What follows are 10 films with (11-20) faces that contain sulfur with their minimum direct gap, electron affinity and mean nearest-neighbour distance. Every value comes from our own PBE calculations in VASP.

```
crystal,crystal structure,film,minimum direct gap (eV),electron affinity (eV),mean nearest-neighbour distance (Å)
Pb2SeS(11-20),P3m1,5.0 Å,1.851,2.759,2.766
YbTlSeS(11-20),R3m,8.4 Å,0.996,4.088,2.738
Mg3TeSeS(11-20),P3m1,6.4 Å,2.357,3.287,2.512
MgZn3Te2S2(11-20),P3m1,8.3 Å,1.971,3.502,2.440
Zn2Cd2HgS5(11-20),R3m,6.1 Å,1.637,4.258,2.408
ZnCd2SeS2(11-20),P3m1,4.1 Å,2.187,3.796,2.407
Mg4CdS5(11-20),R3m,4.1 Å,3.154,3.394,2.384
Mg2ZnCdS4(11-20),P3m1,6.0 Å,2.651,3.535,2.383
MgZn2SeS2(11-20),P3m1,5.9 Å,2.460,3.534,2.349
CdZnS2(11-20),P3m1,4.0 Å,2.643,3.621,2.326
```

If you sort by mean nearest-neighbour distance, you will see the minimum direct gap fall as the mean nearest-neighbour distance rises for most of the crystals, though not for every one. An exception to watch for is Mg3TeSeS(11-20). Its mean nearest-neighbour distance of 2.512 Å is above the 2.408 Å of Zn2Cd2HgS5(11-20), and still its minimum direct gap (2.357 eV) is larger than that of Zn2Cd2HgS5(11-20) (1.637 eV). No crystal in the table has a mean nearest-neighbour distance above that of Pb2SeS(11-20) (2.766 Å) or below that of CdZnS2(11-20) (2.326 Å).